Crystals of the Cu3Au type: density and lattice parameter a

Here we turn to 7 crystals of the Cu3Au type. Their density and lattice parameter a, as calculated with RPBE in SIESTA, are listed in the table that follows. The column for the mean atomic mass requires no calculation, as it is given by the formula of each crystal.

| crystal | mean atomic mass (u) | density (g/cm³) | a (Å) |
|---|---|---|---|
| NbNi3 | 67.2 | 8.7 | 3.713 |
| NbCo3 | 67.4 | 9.1 | 3.666 |
| NbRu3 | 99.0 | 11.0 | 3.916 |
| NbRh3 | 100.4 | 11.1 | 3.916 |
| AgAu3 | 174.7 | 15.4 | 4.226 |
| PdPt3 | 172.9 | 18.2 | 3.981 |
| NbIr3 | 167.4 | 18.3 | 3.934 |

In most cases, a crystal with a larger lattice parameter a also has a higher mean atomic mass, though this should be read as a tendency rather than a strict rule. Looking closely, NbNi3 and NbCo3 do not fit the pattern. The lattice parameter a is 3.713 Å for NbNi3 and 3.666 Å for NbCo3, while the mean atomic mass is 67.2 u for NbNi3 and 67.4 u for NbCo3, so the mean atomic mass of NbNi3 is lower. The lattice parameter a is largest for AgAu3, where it reaches 4.226 Å, and smallest for NbCo3, where it comes to 3.666 Å. Along NbCo3 3.666 Å, NbRh3 3.916 Å, NbIr3 3.934 Å, where only one element changes and it descends its group, the lattice parameter a increases at every step. Although the lattice parameter a of NbRh3, 3.916 Å, is close to that of NbIr3, 3.934 Å, the mean atomic mass of the two is clearly different: 100.4 u against 167.4 u.